Work function and density of states near the Fermi level for a set of films with (11-20) faces that contain boron

This table gives the work function and density of states near the Fermi level of 8 films with (11-20) faces that contain boron. The figures were calculated, using LDA within SIESTA. We take the structures as relaxed with PBEsol, a separate method from the one behind the tabulated values.

| crystal | crystal structure | film | work function (eV) | DOS within 0.2 eV of the Fermi level (states/eV per atom) |
|---|---|---|---|---|
| InBSbN(11-20) | R3m | 7.2 Å | 4.6 | 0.213 |
| Y2AlB6(11-20) | – | 10 Å, Al at the surface | 5.2 | 0.355 |
| HfB2(11-20) | P6/mmm | 10.9 Å | 4.5 | 0.432 |
| TiB2(11-20) | P6/mmm | 7.5 Å | 4.7 | 0.452 |
| YB2(11-20) | – | 10 Å, Y at the surface | 2.8 | 0.484 |
| Y2HfB6(11-20) | – | 10 Å, Hf at the surface | 4.2 | 0.553 |
| Y2ZrB6(11-20) | – | 10 Å, Zr at the surface | 3.8 | 0.602 |
| ScB2(11-20) | P6/mmm | 6.3 Å | 3.8 | 0.624 |

The density of states near the Fermi level ranges from 0.213 states/eV per atom for InBSbN(11-20) up to 0.624 states/eV per atom for ScB2(11-20). There is a tendency, rather than a strict rule, for a larger work function to accompany a lower density of states near the Fermi level. One case running against this is Y2ZrB6(11-20), whose work function (3.8 eV) exceeds that of YB2(11-20) (2.8 eV) while its density of states near the Fermi level (0.602 states/eV per atom) is higher than that of YB2(11-20) (0.484 states/eV per atom).